Table of mean nearest-neighbour distance, work function and surface energy for films with (010) faces

We ran PBEsol calculations in VASP 6.6.1 for 11 films with (010) faces, and the table gives their mean nearest-neighbour distance, work function and surface energy.

\begin{tabular}{lrrrrr}
\hline
crystal & crystal structure & film & mean nearest-neighbour distance (Å) & work function (eV) & surface energy (J/m²) \\
\hline
PdPtSe4(010) & P2\_1/c & 8.7 Å & 2.42 & 4.9 & 0.405 \\
Ga5Sb4As(010) & Cm & 6.4 Å & 2.57 & 4.7 & 0.590 \\
In2Pd(010) & I4/mmm & 7.3 Å & 2.81 & 4.4 & 0.819 \\
CoAs(010) & Pnma & 3.4 Å & 2.30 & 4.9 & 0.888 \\
TaNbSb2(010) & Imm2 & 3.7 Å & 2.72 & 4.9 & 1.495 \\
Nb2CN(010) & Pmmn & 6.6 Å & 2.13 & 3.4 & 1.626 \\
AgAuPt2(010) & C2/m & 5.6 Å & 2.70 & 5.1 & 1.847 \\
Zr2ZnAl2Ni(010) & C2/m & 5.7 Å & 2.56 & 4.2 & 1.919 \\
CoB(010) & Cmcm & 7.1 Å & 1.95 & 5.2 & 2.896 \\
W6C5(010) & C2/m & 13.7 Å & 2.12 & 4.7 & 3.089 \\
TaIrSi(010) & Pnma & 5.7 Å & 2.43 & 4.8 & 3.133 \\
\hline
\end{tabular}

Knowing the mean nearest-neighbour distance of a crystal in this table tells little about its work function. The mean nearest-neighbour distance hardly differs between Nb2CN(010) and W6C5(010), at 2.13 Å and 2.12 Å, while the work function is 3.4 eV for Nb2CN(010) and 4.7 eV for W6C5(010).